# Films that contain hafnium compared by band gap, ionisation energy and electron affinity

The table below lists the band gap, ionisation energy and electron affinity of 17 films that contain hafnium, calculated with r2SCAN in the unnamed code. All calculations start from structures that had already been relaxed with PBEsol.

| crystal | crystal structure | film | band gap (eV) | ionisation energy (eV) | electron affinity (eV) |
|---|---|---|---|---|---|
| Sr2ZrHfO6(100) | I4/m | 11.5 Å | 4.5 | 6.221 | 1.76 |
| HfGeO4(101) | I4_1/a | 8.8 Å | 4.0 | 6.528 | 2.55 |
| HfSiC2(11-20) | – | 10 Å, Hf at the surface | 1.0 | 3.794 | 2.77 |
| HfSiO4(100) | Pmn2_1 | 6.0 Å | 4.6 | 7.445 | 2.87 |
| HfO2(001) | – | 10 Å, O at the surface | 4.2 | 7.582 | 3.40 |
| Hf2TiSi3C6(11-20) | – | 10 Å, Ti at the surface | 0.8 | 4.162 | 3.41 |
| Hf3As2S3(10-10) | P-62m | 6.2 Å | 0.2 | 3.601 | 3.43 |
| Hf2CoCuGe2(11-20) | R3m | 4.1 Å | 0.2 | 4.050 | 3.84 |
| HfTiCo2Sb2(11-20) | R3m | 8.4 Å | 0.3 | 4.268 | 3.99 |
| HfVO4(001) | P2_1/c | 5.1 Å | 1.0 | 5.039 | 4.09 |
| HfPtGe2(100) | Pmn2_1 | 3.8 Å | 0.2 | 4.291 | 4.12 |
| HfTiO4(010) | Pc | 9.9 Å | 3.5 | 7.609 | 4.13 |
| Hf2VSi3C6(11-20) | – | 10 Å, V at the surface | 0.6 | 4.746 | 4.18 |
| Hf2SO3(001) | – | 10 Å, S at the surface | 3.1 | 7.289 | 4.19 |
| Hf2SeO3(001) | – | 10 Å, Se at the surface | 2.6 | 6.924 | 4.28 |
| HfSe2(001) | P2_1/c | 16.2 Å | 1.2 | 5.566 | 4.41 |
| HfTiSe4(010) | Pc | 19.4 Å | 0.5 | 5.957 | 5.50 |

The ionisation energy ranges from 3.601 eV for Hf3As2S3(10-10) up to 7.609 eV for HfTiO4(010). A higher ionisation energy tends to come with a larger band gap in this table. HfPtGe2(100) does not fit this tendency. Its ionisation energy is higher than that of HfSiC2(11-20) (4.291 eV against 3.794 eV), yet its band gap is smaller (0.2 eV against 1.0 eV). Likewise, HfTiO4(010) does not follow the pattern relative to Sr2ZrHfO6(100). Its ionisation energy is higher (7.609 eV, compared with 6.221 eV for Sr2ZrHfO6(100)), and yet its band gap of 3.5 eV is smaller than the value of 4.5 eV for Sr2ZrHfO6(100). The 8 crystals that contain oxygen have a mean ionisation energy of 6.830 eV, the others one of 4.493 eV.